# Band gaps computed for crystals that contain cadmium

The table lists band gaps for 9 crystals that contain cadmium, calculated with r2SCAN+rVV10 in VASP. All geometries come from a prior relaxation with PBEsol. Mean atomic mass comes from the formula, not from the calculations.

| crystal | structure | band gap (eV) | mean atomic mass (u) |
|---|---|---|---|
| CdSO4 | Cmcm | 3.9 | 34.7 |
| Cd4Te3Se | Pmm2 | 1.0 | 113.9 |
| CdTe | P3_121 | 0.7 | 120.0 |
| Cd2TeSe | P3m1 | 0.7 | 107.8 |
| CdAs2 | I4_122 | 0.6 | 87.4 |
| SrCd2Sb2 | P-3m1 | 0.4 | 111.2 |
| CaCd2SbP | P3m1 | 0.2 | 83.5 |
| Cd2SbBr | P3m1 | 0.0 | 106.6 |
| CdGeAs4N2 | P-6m2 | 0.0 | 64.1 |

No clear relation between band gap and mean atomic mass appears in this table.